### Films that contain silicon: density of states near the Fermi level, mean nearest-neighbour distance and work function

Each of the 10 films that contain silicon below appears with its density of states near the Fermi level, mean nearest-neighbour distance and work function. The values come from calculations with PBE in CP2K.

| crystal | crystal structure | film | DOS within 0.2 eV of the Fermi level (states/eV per atom) | mean nearest-neighbour distance (Å) | work function (eV) |
|---|---|---|---|---|---|
| Ba3Sr2Si5(001) | – | 10 Å, Sr at the surface | 0.6 | 2.8700 | 2.991 |
| CaSi(001) | Cmcm | 3.9 Å | 1.2 | 2.6810 | 2.875 |
| TiSiGe(001) | C2/c | 10.9 Å | 0.7 | 2.5720 | 4.062 |
| WSi2(100) | I4/mmm | 6.5 Å | 0.7 | 2.5540 | 5.010 |
| HfTiSi2(100) | Pmn2_1 | 5.5 Å | 0.5 | 2.4952 | 3.965 |
| TiVSi4(010) | Amm2 | 6.9 Å | 0.5 | 2.4539 | 4.587 |
| Ni4PtSi5(001) | – | 11 Å, Pt at the surface | 0.4 | 2.3699 | 4.908 |
| CoNi2IrSi2Ge2(001) | – | 9 Å, Ir at the surface | 0.3 | 2.3473 | 4.546 |
| HfNi4Si2Ge(001) | – | 12 Å, Hf at the surface | 0.5 | 2.3282 | 3.383 |
| Ni2CuSi3(111) | – | 12 Å, Cu at the surface | 0.4 | 2.2812 | 4.052 |

Of all entries, Ba3Sr2Si5(001) shows the largest mean nearest-neighbour distance (2.8700 Å), while Ni2CuSi3(111) shows the smallest (2.2812 Å). The mean nearest-neighbour distance and the density of states near the Fermi level mostly rise together in this table. Ni4PtSi5(001) and HfNi4Si2Ge(001) run against this trend: Ni4PtSi5(001) has the larger mean nearest-neighbour distance (2.3699 Å against 2.3282 Å), yet its density of states near the Fermi level is lower, 0.4 states/eV per atom against 0.5 states/eV per atom.